### Crystals of three elements: minimum direct gap and maximum zone-centre phonon frequency without LO shift

Here are 9 crystals of three elements. Their minimum direct gap and maximum zone-centre phonon frequency without LO shift were calculated with r2SCAN+D3(BJ) in GPAW.

| crystal | structure | minimum direct gap (eV) | max. phonon at Γ, no LO shift (cm⁻¹) |
|---|---|---|---|
| Al2TeSe | P6_3mc | 1.85 | 451.01 |
| Ga2SeS | R3m | 1.75 | 349.09 |
| ZnHgS2 | P6_3mc | 0.89 | 344.96 |
| ZrHf3S8 | P-3m1 | 1.43 | 338.13 |
| In2SeS | R3m | 1.00 | 269.97 |
| Bi2TeS2 | R-3m | 1.46 | 244.48 |
| ZrPbBr6 | P312 | 2.93 | 214.40 |
| SnPbBr6 | P312 | 2.10 | 203.84 |
| LaInTe3 | P3m1 | 0.68 | 189.56 |

Here the maximum zone-centre phonon frequency without LO shift and the minimum direct gap look unrelated. The largest minimum direct gap belongs to ZrPbBr6 (2.93 eV) and the smallest to LaInTe3 (0.68 eV).